## The minimum direct gaps of crystals that contain chlorine

We look at the minimum direct gaps of 8 crystals that contain chlorine. The numbers are calculated, not measured. The method is PBE+D3, and the program is GPAW. Structure relaxation was done separately, with PBE. The column for mean atomic mass comes from the chemical formula alone.

| crystal | structure | minimum direct gap (eV) | mean atomic mass (u) |
|---|---|---|---|
| LiH2ClO | Cmcm | 5.39 | 12.08 |
| Cs2LiLaCl6 | Fm-3m | 4.59 | 62.44 |
| Sr2IBrCl2 | R3m | 4.25 | 75.49 |
| AgCl | rock salt | 2.90 | 71.66 |
| LiAg3Cl4 | P-43m | 1.94 | 59.04 |
| LiCuCl2 | P3m1 | 1.43 | 35.35 |
| Hg3Cl2O2 | P2_1/c | 0.42 | 100.67 |
| CuAgCl2 | P3m1 | 0.32 | 60.58 |

Of all crystals in the table, LiH2ClO has the largest minimum direct gap, at 5.39 eV. The smallest minimum direct gap belongs to CuAgCl2, at 0.32 eV. In this table, knowing the mean atomic mass of a crystal tells us little about its minimum direct gap.